Fermi velocity and density calculated for crystals that contain vanadium

Using GPAW, we computed the Fermi velocity and density of 10 crystals that contain vanadium at the revPBE level. The results are listed in the table.

```
crystal            mean Fermi velocity (×10⁵ m/s)  density (g/cm³)
VIr3 (Cu3Au type)                             4.5           18.345
VPt3 (Cu3Au type)                             2.5           17.327
VW (Cmmm)                                     4.6           12.966
VWC2 (Pmm2)                                   2.8           10.651
VFe (CsCl type)                               3.0            7.201
NbVC2 (P-6m2)                                 3.9            6.792
VH (rock salt)                                2.8            5.513
VB2 (P6/mmm)                                  4.7            5.025
VO2 (fluorite)                                1.4            5.007
VH2 (fluorite)                                3.3            4.612
```

The highest density in the table belongs to VIr3 (18.345 g/cm³) and the lowest density to VH2 (4.612 g/cm³). The Fermi velocity does not follow the density in any clear way across the table.